Calculated density and volume per atom for crystals that contain beryllium

We ran PBE calculations in the unnamed code on 11 crystals that contain beryllium, and the table shows the resulting density and volume per atom. Note on the columns: the mean atomic mass follows from the formula alone and does not depend on the calculations.

| crystal | structure | density (g/cm³) | mean atomic mass (u) | volume per atom (Å³) |
|---|---|---|---|---|
| Be3H | P-3 | 1.6 | 7 | 7.2 |
| Be3CdO4 | P-62c | 4.2 | 25 | 10.0 |
| VBe | rock salt | 4.3 | 30 | 11.6 |
| Be2Si3 | R-3m | 2.6 | 20 | 12.8 |
| Be3W2N | P4mm | 8.6 | 68 | 13.2 |
| BeIr3 | Cu3Au type | 18.0 | 146 | 13.5 |
| ZnBe2Te3 | I-4m2 | 5.2 | 78 | 24.9 |
| Na4BeHg2 | P3m1 | 4.5 | 72 | 26.5 |
| Be2AlI | P6/mmm | 2.6 | 43 | 26.9 |
| Zn2BeSe3 | P6/mmm | 3.6 | 63 | 28.8 |
| BeTe | Cmmm | 3.7 | 68 | 30.6 |

The density ranges from 1.6 g/cm³ for Be3H up to 18.0 g/cm³ for BeIr3. On the whole, the density follows the mean atomic mass: where the mean atomic mass is higher, the density tends to be higher too. Be2AlI and Be3CdO4 break the pattern: Be2AlI has the higher mean atomic mass of the two (43 u versus 25 u), and still its density (2.6 g/cm³) is lower than that of Be3CdO4 (4.2 g/cm³). Because density is the mean atomic mass over the volume per atom, the roomier packing of Be2AlI (26.9 Å³ per atom, against 10.0 Å³ for Be3CdO4) accounts for its lower density, even though its atoms are heavier. The same happens with Zn2BeSe3 and VBe: although the mean atomic mass of Zn2BeSe3 is higher (63 u compared with 30 u), the density of Zn2BeSe3 is lower, at 3.6 g/cm³ against 4.3 g/cm³ for VBe. Density is the mean atomic mass divided by the volume per atom, so the lower density of Zn2BeSe3 compared with VBe, despite its heavier atoms, comes down to space: 28.8 Å³ per atom for Zn2BeSe3 against 11.6 Å³ for VBe.